The table below lists the volume per atom and product of resistivity and mean free path of 13 crystals that contain palladium, all calculated at the PBEsol level with the unnamed code.

```
crystal	structure	volume per atom (Å³)	resistivity × mean free path (×10⁻¹⁶ Ω m²)
Pd3Pt	Cu3Au type	14.6	4.250
NbPd2	Immm	15.3	8.168
Pd2Mo	Immm	14.5	8.378
AuPd	P4/mmm	15.8	8.422
TaPd2	Immm	15.3	9.155
InPd5	P-62m	15.3	10.033
Au2Pd	I4/mmm	16.3	10.742
TaPd	P4/nmm	16.1	11.498
PdSn2	fluorite	22.3	11.621
TiPd2	Immm	14.8	12.561
LuPd2Sn	Heusler	18.1	13.840
ScPd2Sn	Heusler	17.1	14.173
TiPd2Sn	Heusler	16.2	14.330
```

Taken as a whole, the table shows the product of resistivity and mean free path increasing with the volume per atom, albeit not in every case. Compare AuPd with TiPd2. With 15.8 Å³ against 14.8 Å³, AuPd has a larger volume per atom, yet its product of resistivity and mean free path of 8.422 ×10⁻¹⁶ Ω m² is smaller than the 12.561 ×10⁻¹⁶ Ω m² of TiPd2. The volume per atom is largest for PdSn2, with 22.3 Å³, and smallest for Pd2Mo, with 14.5 Å³.